Crystals that contain bromine and their band gaps

The table lists 16 crystals that contain bromine together with their band gaps, as calculated with WC in FLEUR MaX-R8.1. All geometries come from an earlier relaxation with PBE. The mean atomic mass is not a calculated result. It follows directly from the formula.

```
crystal                     mean atomic mass (u)  band gap (eV)
RbPbBr3 (cubic perovskite)                106.48          1.655
La3ScBr3 (Pm-3m)                          100.20          0.000
TlBr (rock salt)                          142.14          2.197
InBr (CsCl type)                           97.36          0.955
AgBr (rock salt)                           93.89          0.492
Na2AuBr2Cl (P3m1)                          73.03          1.111
RbBr (CsCl type)                           82.69          3.788
SrBrF (P4/nmm)                             62.17          4.795
TlBr (CsCl type)                          142.14          1.852
TiBrCl (P4/nmm)                            54.41          0.748
Na2CuBr2Cl (P3m1)                          50.80          1.287
La3GaBr3 (Pm-3m)                          103.74          0.000
K4Pb2P2BrCl (Immm)                         74.81          0.000
Ti2BrN (P-6m2)                             47.41          0.000
LiBr (rock salt)                           43.42          4.728
PbIBr (P4/nmm)                            138.00          1.440
```

Knowing the mean atomic mass of a crystal in this table tells us little about its band gap.

Keep in mind that WC usually gives band gaps below the measured values.